Fermi velocity and density of states near the Fermi level of crystals that contain selenium

This table gives Fermi velocity and density of states near the Fermi level for 7 crystals that contain selenium. Calculations done in VASP 6.6.1 at the r2SCAN+rVV10 level. Before these runs, all structures were relaxed with rev-vdW-DF2.

| crystal | mean Fermi velocity (×10⁵ m/s) | DOS within 0.2 eV of the Fermi level (states/eV per atom) |
|---|---|---|
| FeNiTeSe (Pmm2) | 2.5 | 1.0 |
| FeSe (wurtzite) | 3.1 | 0.9 |
| MnFeTeSe (Pmm2) | 3.5 | 0.5 |
| WSeS (P3m1) | 4.0 | 0.4 |
| ZnGeSeS (Amm2) | 4.5 | 0.3 |
| SnSe (NiAs type) | 6.0 | 0.2 |
| SnTeSe (P3m1) | 7.0 | 0.5 |

As Fermi velocity goes up, density of states near the Fermi level mostly goes down. A few rows do not fit. One case that does not fit: SnTeSe against ZnGeSeS. The Fermi velocity of SnTeSe is higher (7.0 ×10⁵ m/s against 4.5 ×10⁵ m/s). Its density of states near the Fermi level is higher (0.5 states/eV per atom against 0.3 states/eV per atom). Largest value of density of states near the Fermi level is for FeNiTeSe (1.0 states/eV per atom). Smallest is for SnSe (0.2 states/eV per atom). Of these crystals, 3 contain iron. Their densities of states near the Fermi level average 0.8 states/eV per atom, against 0.3 states/eV per atom for the others.